## Mean nearest-neighbour distance, formation energy and density for a set of crystals of space group P-6m2 that contain nitrogen

For 9 crystals of space group P-6m2 that contain nitrogen, we calculated mean nearest-neighbour distance, formation energy and density with PBE+D3(BJ), using the unnamed plane-wave code. The results are given in the following table. Only the mean atomic mass is not a calculated quantity here. It is fixed by the formula.

\begin{tabular}{lrrrr}
\hline
crystal & mean nearest-neighbour distance (Å) & formation energy (eV/atom) & density (g/cm³) & mean atomic mass (u) \\
\hline
ZnSnN2 & 1.99 & 0.74 & 5.9 & 53 \\
ZnGeN2 & 1.88 & 0.68 & 5.3 & 42 \\
AlBSbN & 2.00 & 0.33 & 4.5 & 43 \\
ScB5N6 & 1.58 & -0.09 & 2.5 & 15 \\
AlBAsN & 1.88 & -0.17 & 3.5 & 32 \\
Al4B4As3PN4 & 1.85 & -0.24 & 3.3 & 29 \\
ScB7N8 & 1.55 & -0.30 & 2.4 & 15 \\
AlBPN & 1.82 & -0.44 & 2.4 & 21 \\
Li2TaNbN2Cl2 & 2.24 & -0.96 & 6.3 & 48 \\
\hline
\end{tabular}

Of all entries, ScB7N8 shows the smallest mean nearest-neighbour distance, 1.55 Å, and Li2TaNbN2Cl2 the largest, 2.24 Å. The mean nearest-neighbour distance and the mean atomic mass tend to rise together: a larger mean nearest-neighbour distance usually comes with a higher mean atomic mass. Not every pair follows the rule. For AlBSbN the mean nearest-neighbour distance is 2.00 Å and for ZnSnN2 it is 1.99 Å, yet the mean atomic mass of AlBSbN (43 u) is lower than that of ZnSnN2 (53 u). The series AlBPN 1.82 Å, AlBAsN 1.88 Å, AlBSbN 2.00 Å replaces one element by the next one down the same group, and the mean nearest-neighbour distance increases with every step.